**Computed maximum shift of a host atom, defect formation energy and outward shift of the neighbours in gallium vacancies**

For 16 gallium vacancies, the maximum shift of a host atom, defect formation energy and outward shift of the neighbours were calculated with PBE, using VASP 6.6.1. The values are collected below.

```json
[
  {"crystal": "Al2GaN3", "crystal structure": "Cm", "defect": "Ga vacancy (site 2 of 2), cell of 35 atoms", "max. shift of a host atom (Å)": 0.19, "defect formation energy (eV)": 7.0, "mean outward shift of neighbours (Å)": 0.2},
  {"crystal": "AlGaInN3", "crystal structure": "P3m1", "defect": "Ga vacancy, −1.5% biaxial strain in the (0001) plane, cell of 23 atoms", "max. shift of a host atom (Å)": 0.20, "defect formation energy (eV)": 6.6, "mean outward shift of neighbours (Å)": 0.2},
  {"crystal": "ScAlGaN3", "crystal structure": "P3m1", "defect": "Ga vacancy, cell of 23 atoms", "max. shift of a host atom (Å)": 0.12, "defect formation energy (eV)": 5.3, "mean outward shift of neighbours (Å)": 0.1},
  {"crystal": "Al3GaAsP3", "crystal structure": "Pmm2", "defect": "Ga vacancy, cell of 31 atoms", "max. shift of a host atom (Å)": 0.05, "defect formation energy (eV)": 4.5, "mean outward shift of neighbours (Å)": 0.0},
  {"crystal": "AlGaIn2P4", "crystal structure": "Pmm2", "defect": "Ga vacancy, cell of 31 atoms", "max. shift of a host atom (Å)": 0.10, "defect formation energy (eV)": 4.5, "mean outward shift of neighbours (Å)": -0.1},
  {"crystal": "MnGa2O4", "crystal structure": "spinel", "defect": "Ga vacancy, cell of 27 atoms", "max. shift of a host atom (Å)": 0.35, "defect formation energy (eV)": 4.3, "mean outward shift of neighbours (Å)": 0.2},
  {"crystal": "AlGa2P3", "crystal structure": "P3m1", "defect": "Ga vacancy (site 1 of 2), cell of 23 atoms", "max. shift of a host atom (Å)": 0.05, "defect formation energy (eV)": 4.2, "mean outward shift of neighbours (Å)": -0.1},
  {"crystal": "Al2Ga3AsP4", "crystal structure": "Imm2", "defect": "Ga vacancy (next to 1 As and 3 P), cell of 29 atoms", "max. shift of a host atom (Å)": 0.37, "defect formation energy (eV)": 4.1, "mean outward shift of neighbours (Å)": -0.2},
  {"crystal": "Al2Ga2BP5", "crystal structure": "R3m", "defect": "Ga vacancy (site 1 of 2), cell of 29 atoms", "max. shift of a host atom (Å)": 0.27, "defect formation energy (eV)": 3.9, "mean outward shift of neighbours (Å)": -0.2},
  {"crystal": "AlGa2As3", "crystal structure": "P3m1", "defect": "Ga vacancy (site 1 of 2), cell of 23 atoms", "max. shift of a host atom (Å)": 0.20, "defect formation energy (eV)": 3.1, "mean outward shift of neighbours (Å)": -0.2},
  {"crystal": "GaAs", "crystal structure": "zinc blende", "defect": "Ga vacancy, cell of 31 atoms", "max. shift of a host atom (Å)": 0.21, "defect formation energy (eV)": 2.6, "mean outward shift of neighbours (Å)": -0.2},
  {"crystal": "GaInSb2", "crystal structure": "R3m", "defect": "Ga vacancy, cell of 27 atoms", "max. shift of a host atom (Å)": 0.74, "defect formation energy (eV)": 2.3, "mean outward shift of neighbours (Å)": -0.3},
  {"crystal": "AlGa3Sb2As2", "crystal structure": "Pmm2", "defect": "Ga vacancy (site 2 of 3), cell of 31 atoms", "max. shift of a host atom (Å)": 0.47, "defect formation energy (eV)": 2.3, "mean outward shift of neighbours (Å)": -0.3},
  {"crystal": "AlGa2Sb2As", "crystal structure": "Cm", "defect": "Ga vacancy (next to 1 As and 3 Sb), cell of 35 atoms", "max. shift of a host atom (Å)": 0.29, "defect formation energy (eV)": 2.2, "mean outward shift of neighbours (Å)": -0.2},
  {"crystal": "Ga6Sb2As3P", "crystal structure": "P3m1", "defect": "Ga vacancy (site 2 of 6), cell of 35 atoms", "max. shift of a host atom (Å)": 0.46, "defect formation energy (eV)": 1.4, "mean outward shift of neighbours (Å)": -0.4},
  {"crystal": "AlGaAsN", "crystal structure": "P3m1", "defect": "Ga vacancy (4-fold site), cell of 31 atoms", "max. shift of a host atom (Å)": 0.40, "defect formation energy (eV)": 0.2, "mean outward shift of neighbours (Å)": 0.4}
]
```

Split by whether they contain antimony, the crystals give mean maximum shifts of a host atom of 0.49 Å (the 4 that do) and 0.21 Å (the rest). The maximum shift of a host atom and the defect formation energy tend to run against each other. A larger maximum shift of a host atom usually comes with a lower defect formation energy. This does not hold for the Ga vacancy in AlGaInN3 against the Ga vacancy in AlGa2P3. With 0.20 Å its maximum shift of a host atom is larger than the 0.05 Å of the Ga vacancy in AlGa2P3, but its defect formation energy is higher: 6.6 eV compared with 4.2 eV. The energies listed are for neutral defects, where atoms are exchanged with the pure elements.